Crystals of space group Pmc2_1: volume per atom and density

The table below lists the volume per atom and density of 9 crystals of space group Pmc2_1, calculated with PET-MAD-S 1.6+D3(BJ) in UPET 0.3.1. The column of mean atomic masses is derived from the formulas and is independent of the calculations.

| crystal | volume per atom (Å³) | mean atomic mass (u) | density (g/cm³) |
|---|---|---|---|
| Sn2SeS3 | 23.771 | 68.8 | 4.803 |
| ZnCdSeS | 23.492 | 72.2 | 5.104 |
| GaInSbP | 26.629 | 84.3 | 5.258 |
| Sb2SeSI2 | 30.990 | 101.4 | 5.433 |
| GaInN2 | 13.211 | 53.1 | 6.679 |
| GaInAsP | 23.812 | 72.6 | 5.064 |
| AlInP2 | 22.645 | 50.9 | 3.735 |
| CaF2 | 13.923 | 26.0 | 3.104 |
| GaAlP2 | 20.146 | 39.7 | 3.269 |

- Sorting the table by volume per atom shows the mean atomic mass changing in the same direction in most cases, if not in all.
- Among the crystals that break the pattern are GaAlP2 and GaInN2, where a larger volume per atom for GaAlP2 (20.146 Å³ against 13.211 Å³) goes with a lower mean atomic mass (39.7 u against 53.1 u).
- Averaged over the 3 crystals that contain sulfur, the volume per atom is 26.084 Å³, against 20.061 Å³ for the rest.
- No crystal here exceeds Sb2SeSI2 in volume per atom, and none falls below GaInN2, whose value of 13.211 Å³ compares with 30.990 Å³ for Sb2SeSI2.